Reading a table of Debye temperature and Young's modulus for crystals that contain tin

Each row of the table is one of 9 crystals that contain tin, and the columns give the Debye temperature and Young's modulus. These values were obtained by calculation with SevenNet-0 in SevenNet 0.13.0.

\begin{tabular}{lrr}
\hline
crystal & elastic Debye temperature (K) & Young's modulus (GPa) \\
\hline
CaSnO3 (cubic perovskite) & 569.5 & 216 \\
Hf2GeSnO8 (P2/m) & 496.2 & 236 \\
CaTa4Sn3O14 (R-3m) & 443.8 & 193 \\
CdSnO3 (R-3) & 337.8 & 108 \\
CdSnF4 (R-3m) & 230.2 & 45 \\
SrCaCo8Sn4 (I422) & 213.7 & 55 \\
ZnSnSbAs (I2\_12\_12\_1) & 167.9 & 35 \\
MnSn3Te4 (Pm-3m) & 163.5 & 38 \\
Cu5Au5Sn2 (P2) & 119.1 & 30 \\
\hline
\end{tabular}

Scanning the Young's modulus column, you will find the largest value for Hf2GeSnO8, at 236 GPa, and the smallest for Cu5Au5Sn2, at 30 GPa. Sort the rows by Young's modulus and the Debye temperature mostly climbs along with it, so a higher Young's modulus usually means a higher Debye temperature. Hf2GeSnO8 and CaSnO3 run against this tendency. Hf2GeSnO8 has the higher Young's modulus of the two (236 GPa and 216 GPa), while its Debye temperature is lower (496.2 K and 569.5 K). Averaged over the 4 crystals that contain oxygen, the Young's modulus is 188 GPa, compared with 41 GPa for the remaining crystals. It is worth remembering that not all of these crystals may be possible to make. Calculations like these cannot tell us that, and some exist only on paper.